The table below lists ionisation energy and band gap for 9 films with (010) faces that contain oxygen, calculated with PBE in CP2K 2026.2.

```json
[
  {"crystal": "SiGeO4(010)", "crystal structure": "Cmmm", "film": "12.3 Å", "ionisation energy (eV)": 7.93, "band gap (eV)": 2.0},
  {"crystal": "NaLiCl2O8(010)", "crystal structure": "Amm2", "film": "10.2 Å", "ionisation energy (eV)": 7.62, "band gap (eV)": 5.3},
  {"crystal": "ZrHfO4(010)", "crystal structure": "Pc", "film": "10.6 Å", "ionisation energy (eV)": 7.21, "band gap (eV)": 4.0},
  {"crystal": "TaVO5(010)", "crystal structure": "P2_1/m", "film": "5.6 Å", "ionisation energy (eV)": 7.00, "band gap (eV)": 2.0},
  {"crystal": "PbCO3(010)", "crystal structure": "Pnma", "film": "10.5 Å", "ionisation energy (eV)": 6.75, "band gap (eV)": 3.4},
  {"crystal": "Zn2CdO3(010)", "crystal structure": "Imm2", "film": "20.4 Å", "ionisation energy (eV)": 6.07, "band gap (eV)": 0.5},
  {"crystal": "Li2ZrO3(010)", "crystal structure": "C2/c", "film": "4.5 Å", "ionisation energy (eV)": 4.81, "band gap (eV)": 1.8},
  {"crystal": "HfO2(010)", "crystal structure": "P2_1/c", "film": "10.3 Å", "ionisation energy (eV)": 3.66, "band gap (eV)": 1.9},
  {"crystal": "TaNO(010)", "crystal structure": "P2_1/c", "film": "5.1 Å", "ionisation energy (eV)": 3.34, "band gap (eV)": 0.8}
]
```

Of all entries, NaLiCl2O8(010) shows the largest band gap and Zn2CdO3(010) the smallest: 5.3 eV against 0.5 eV. Band gap generally follows ionisation energy: crystals whose ionisation energy is higher mostly have a larger band gap. Compare SiGeO4(010) and ZrHfO4(010): SiGeO4(010) has the higher ionisation energy (7.93 eV, 7.21 eV), yet its band gap of 2.0 eV is smaller than that of ZrHfO4(010), 4.0 eV.